### Table of volume per atom, density and density of states near the Fermi level for crystals that contain platinum

The following table holds calculated volume per atom, density and density of states near the Fermi level for 10 crystals that contain platinum. The calculations used rMS-RPBEl and were run in VASP. Mean atomic masses are given by the formula of each crystal and are not calculated results.

| crystal | structure | volume per atom (Å³) | mean atomic mass (u) | density (g/cm³) | DOS within 0.2 eV of the Fermi level (states/eV per atom) |
|---|---|---|---|---|---|
| Pt3Mo | I4/mmm | 14.9 | 170 | 18.93 | 0.741 |
| PtRu | WC type | 14.3 | 148 | 17.25 | 1.316 |
| Pt2Si | I4/mmm | 15.3 | 139 | 15.11 | 0.248 |
| PtRh3 | I4/mmm | 14.0 | 126 | 14.95 | 1.380 |
| Cu2Pt | cubic Laves | 12.5 | 107 | 14.26 | 0.339 |
| Ag3Pt | I4/mmm | 16.5 | 130 | 13.04 | 0.300 |
| Al3Pt2 | P-3m1 | 16.1 | 94 | 9.74 | 0.174 |
| PtSe2 | Pnnm | 20.8 | 118 | 9.37 | 0.483 |
| Zr3Al3Cu2Pt | P-62m | 17.0 | 75 | 7.34 | 0.497 |
| BaPtSi3 | I4mm | 19.5 | 83 | 7.08 | 0.332 |

In most cases, where the volume per atom is larger, the density is lower. Compare Pt3Mo and Cu2Pt: the first has the larger volume per atom, 14.9 Å³ against 12.5 Å³, but its density is higher, 18.93 g/cm³ against 14.26 g/cm³. The mean atomic mass of Pt3Mo is 170 u, while that of Cu2Pt is 107 u. This difference outweighs the larger volume per atom of Pt3Mo and makes it the denser crystal. Of the crystals in the table, PtSe2 has the largest volume per atom, 20.8 Å³, and Cu2Pt the smallest volume per atom, 12.5 Å³.